## Table: defect formation energy, maximum shift of a host atom and outward shift of the neighbours of point defects in crystals that contain indium

The following 6 point defects in crystals that contain indium were calculated with MACE-MPA-0 in MACE. The table gives their defect formation energy, maximum shift of a host atom and outward shift of the neighbours.

| crystal | crystal structure | defect | defect formation energy (eV) | max. shift of a host atom (Å) | mean outward shift of neighbours (Å) |
|---|---|---|---|---|---|
| InAlN2 | P3m1 | N vacancy (site 1 of 8), cell of 47 atoms | 4.54 | 0.1 | 0.052 |
| AlInCdO4 | R3m | In-on-Cd antisite, cell of 28 atoms | -0.71 | 0.1 | -0.080 |
| Al2GaInP4 | Pm | Al-on-In antisite, cell of 32 atoms | -0.86 | 0.1 | -0.142 |
| ScInN2 | P4/nmm | Sc vacancy, cell of 31 atoms | 6.65 | 0.2 | 0.133 |
| GaIn2P3 | P3m1 | Ga-on-In antisite (site 1 of 4), cell of 36 atoms | -0.37 | 0.2 | -0.136 |
| InF3 | R-3c | F vacancy, cell of 31 atoms | 0.60 | 0.2 | 0.108 |

Crystals with a larger outward shift of the neighbours tend to have a higher defect formation energy as well, though not without exception. One exception is the In-on-Cd antisite in AlInCdO4 compared with the Ga-on-In antisite in GaIn2P3. Its outward shift of the neighbours of -0.080 Å exceeds the -0.136 Å of the Ga-on-In antisite in GaIn2P3, while its defect formation energy of -0.71 eV is lower than the -0.37 eV of the Ga-on-In antisite in GaIn2P3. The largest and smallest values of outward shift of the neighbours are found for the Sc vacancy in ScInN2 (0.133 Å) and the Al-on-In antisite in Al2GaInP4 (-0.142 Å) respectively. The energies refer to neutral defects and to exchange of atoms with the pure elements.